What follows is a table of 17 point defects in crystals that contain oxygen. For each, the distance to the site's neighbours and change in volume per atom come from calculations with PBEsol, carried out in the unnamed code.

| crystal | crystal structure | defect | mean distance to neighbours (Å) | change in volume (%) |
|---|---|---|---|---|
| TiO2 | rutile | 12.5% La | 2.3631 | 15.248 |
| NbO | Pm-3m | Se-doped, cell of 24 atoms | 2.4123 | 5.046 |
| W3MoO12 | P4 | Ta-doped, cell of 32 atoms | 1.9228 | 3.872 |
| Y2CO | R-3m | Cl-doped, cell of 28 atoms | 2.6594 | 3.130 |
| RuO2 | rutile | 12.5% Zr | 2.0708 | 3.103 |
| GeO2 | P3_121 | 2.08% Se | 2.2860 | 2.405 |
| ZrHfO4 | I-4m2 | 20% Y | 2.2220 | 1.980 |
| TiNiO3 | R-3 | Nb-doped, cell of 40 atoms | 2.0029 | 1.224 |
| MgZnSi2O6 | R3 | 7.14% V | 1.9109 | 0.875 |
| VO2 | Pnma | 12.5% Ru | 1.9883 | 0.680 |
| Ba2LaTaO6 | R-3 | N-doped, cell of 30 atoms | 2.0493 | 0.529 |
| Ti2O | CdI2 type | 25% N | 2.0719 | 0.431 |
| CaAl2O4 | P2_1/m | Na-doped, cell of 28 atoms | 2.4773 | 0.240 |
| BaSrCa2Sb2O | I4mm | N-doped, cell of 35 atoms | 2.4182 | 0.223 |
| Sr2CrO4 | I4/mmm | Al-doped, cell of 35 atoms | 1.9167 | -0.280 |
| Nb2Cu3O8 | P-1 | Mo-doped, cell of 26 atoms | 1.9542 | -0.798 |
| CaRuO3 | P6_322 | In-doped, cell of 30 atoms | 2.2472 | -1.488 |

In this table, the distance to the site's neighbours and the change in volume per atom show no clear relation to each other. The largest change in volume per atom belongs to TiO2 with 12.5% La (15.248 %), while In-doped CaRuO3 has the smallest (-1.488 %).